# Calculated values of density of states near the Fermi level and mean nearest-neighbour distance for crystals of space group P4/mmm

For 20 crystals of space group P4/mmm, the density of states near the Fermi level and mean nearest-neighbour distance were calculated with PBEsol, using GPAW 26.7.0, and are given in the following table. Unlike the other columns, the mean atomic mass is obtained from the formula and not from calculation.

| crystal | DOS within 0.2 eV of the Fermi level (states/eV per atom) | mean nearest-neighbour distance (Å) | mean atomic mass (u) |
|---|---|---|---|
| Nb2SnPbO6 | 0.4 | 2.1762 | 60.77 |
| Zr4Cu3Ir | 1.0 | 2.8011 | 93.47 |
| TlH2F | 0.1 | 1.9900 | 56.35 |
| ZrWSe4 | 1.0 | 2.6954 | 98.49 |
| SrCa6Cd | 1.1 | 3.5746 | 55.06 |
| LaIn5Ir | 0.3 | 2.9032 | 129.32 |
| CoRuSi4 | 0.4 | 2.3224 | 45.39 |
| Nb2CN | 0.4 | 2.2021 | 52.96 |
| TaNbIr2 | 0.8 | 2.7809 | 164.57 |
| AuSn | 0.4 | 3.0202 | 157.84 |
| LaTaGe2O6 | 0.3 | 2.2151 | 56.11 |
| Cs2TlAgCl6 | 0.1 | 2.8060 | 79.08 |
| Pd2SiGe | 0.5 | 2.6170 | 78.39 |
| ZrCo2PbO6 | 0.5 | 1.9927 | 51.23 |
| HfMo3N4 | 0.6 | 2.1275 | 65.30 |
| CdSb | 0.5 | 2.8884 | 117.09 |
| SrTi2PbS6 | 0.3 | 2.5485 | 58.29 |
| Cd4Te3Se | 0.4 | 2.8843 | 113.93 |
| MgCoO2 | 0.7 | 1.9643 | 28.81 |
| TaNbC2 | 0.3 | 2.2157 | 74.47 |

With respect to the mean nearest-neighbour distance, the extremes are SrCa6Cd at 3.5746 Å and MgCoO2 at 1.9643 Å. The mean atomic mass and the mean nearest-neighbour distance tend to rise together across the table. Of ZrWSe4 and SrCa6Cd, it is ZrWSe4 that has the higher mean atomic mass (98.49 u, against 55.06 u for SrCa6Cd). Its mean nearest-neighbour distance, however, is smaller: 2.6954 Å against 3.5746 Å. For SrCa6Cd and LaTaGe2O6, nearly equal values of mean atomic mass (55.06 u, 56.11 u) are accompanied by clearly different values of mean nearest-neighbour distance (3.5746 Å, 2.2151 Å).